Crystals with the cubic perovskite structure compared by maximum zone-centre phonon frequency without LO shift, lattice parameter a and Poisson's ratio

For 10 crystals with the cubic perovskite structure we calculated maximum zone-centre phonon frequency without LO shift, lattice parameter a and Poisson's ratio with PBE, using Quantum ESPRESSO 7.5, and collected the results in the table.

```
crystal  max. phonon at Γ, no LO shift (cm⁻¹)   a (Å)  Poisson's ratio
NaMnF3                                 402.77  4.1918            0.348
TlPbI3                                  71.88  6.3372            0.344
CsHgCl3                                190.37  5.4010            0.342
CsPbCl3                                119.89  5.7255            0.314
TiGeO3                                 540.45  3.8777            0.301
MgTiO3                                 613.12  3.8304            0.294
CsCaF3                                 325.52  4.5778            0.261
BaZrO3                                 468.94  4.2312            0.246
KNbO3                                  467.89  4.0251            0.232
LaAlO3                                 640.70  3.8169            0.228
```

The highest maximum zone-centre phonon frequency without LO shift in the table belongs to LaAlO3, at 640.70 cm⁻¹. At the other end is TlPbI3, with 71.88 cm⁻¹. There is a tendency for the lattice parameter a to be smaller in crystals whose maximum zone-centre phonon frequency without LO shift is higher. BaZrO3 and NaMnF3 go against this. The maximum zone-centre phonon frequency without LO shift is 468.94 cm⁻¹ for BaZrO3 and 402.77 cm⁻¹ for NaMnF3, while the lattice parameter a is 4.2312 Å for BaZrO3 and 4.1918 Å for NaMnF3, so BaZrO3 has the larger lattice parameter a despite its higher maximum zone-centre phonon frequency without LO shift.